This table collects calculated Young's modulus and formation energy for 12 crystals that contain indium, obtained with PET-OMat-S as implemented in UPET 0.3.1. Mean atomic masses were obtained from the formulas, not from the calculations.

| crystal | Young's modulus (GPa) | formation energy (eV/atom) | mean atomic mass (u) |
|---|---|---|---|
| GaInSb2 (P3m1) | 53.35 | -0.1044 | 107.0 |
| AlGa2InSb4 (Amm2) | 61.15 | -0.1202 | 96.0 |
| Ga5In2Sb5As2 (Cm) | 64.88 | -0.1517 | 95.5 |
| Al3Ga4InSb8 (Pm) | 66.06 | -0.1314 | 90.5 |
| LuMnIn2Ni4 (R-3m) | 77.28 | -0.2398 | 86.8 |
| AlIn7Sb2N6 (Pm) | 62.23 | 0.0722 | 72.4 |
| InBAs2 (P-4m2) | 89.88 | 0.1878 | 68.9 |
| AlGa2In2As2P3 (Cm) | 91.10 | -0.3373 | 63.9 |
| TiAlInCu (P4mm) | 131.50 | -0.1936 | 63.3 |
| AlGaIn2P4 (P3m1) | 93.92 | -0.3416 | 56.3 |
| Li4In2CoCu (R3m) | 61.70 | -0.1245 | 47.5 |
| Sc3InN4 (P4/mmm) | 304.56 | -1.3837 | 38.2 |

At 304.56 GPa, the Young's modulus of Sc3InN4 is the highest in the table, while GaInSb2 has the lowest, 53.35 GPa. In general, a higher formation energy goes with a lower Young's modulus in this table, though not in every case. Compared with Li4In2CoCu, InBAs2 has the higher formation energy (0.1878 eV/atom against -0.1245 eV/atom), but its Young's modulus, 89.88 GPa, is higher than the 61.70 GPa of Li4In2CoCu.